**Computed defect formation energy and maximum shift of a host atom for boron interstitials**

Calculated values, MACE-MPA-0 in MACE 0.3.16: defect formation energy and maximum shift of a host atom for 10 boron interstitials, one row per crystal.

```
crystal   crystal structure                                                                    defect  defect formation energy (eV)  max. shift of a host atom (Å)
Nb3CN2                P-6m2                                          B interstitial, cell of 25 atoms                        −0.332                           0.04
HfAl2              P6_3/mmc                                          B interstitial, cell of 37 atoms                         1.956                           0.37
GaFe3Ge2             P6/mmm                                          B interstitial, cell of 37 atoms                         2.035                           0.30
HfC               rock salt                                          B interstitial, cell of 33 atoms                         2.478                           0.23
Tl                      hcp  B interstitial, −1% biaxial strain in the (0001) plane, cell of 37 atoms                         2.774                           0.04
TaNbN2                P-6m2                                          B interstitial, cell of 37 atoms                         3.160                           0.09
Hf5C2N3                R-3m                                          B interstitial, cell of 31 atoms                         3.327                           0.43
LaB6                  Pm-3m                                          B interstitial, cell of 29 atoms                         3.530                           0.75
MoN                P6_3/mmc                                          B interstitial, cell of 33 atoms                         4.804                           1.00
WN                  WC type                                          B interstitial, cell of 37 atoms                         4.814                           0.74
```

Crystals with a larger maximum shift of a host atom mostly have a higher defect formation energy as well, though not in every case. The B interstitial in HfAl2 and the B interstitial in Tl do not fit the trend: maximum shift of a host atom 0.37 Å against 0.04 Å, yet defect formation energy 1.956 eV against 2.774 eV, so the defect formation energy of the B interstitial in HfAl2 is lower. There is one more case of this kind. Although the maximum shift of a host atom of the B interstitial in GaFe3Ge2 (0.30 Å) is larger than that of the B interstitial in TaNbN2 (0.09 Å), the defect formation energy of the B interstitial in GaFe3Ge2 is lower, 2.035 eV compared with 3.160 eV for the B interstitial in TaNbN2.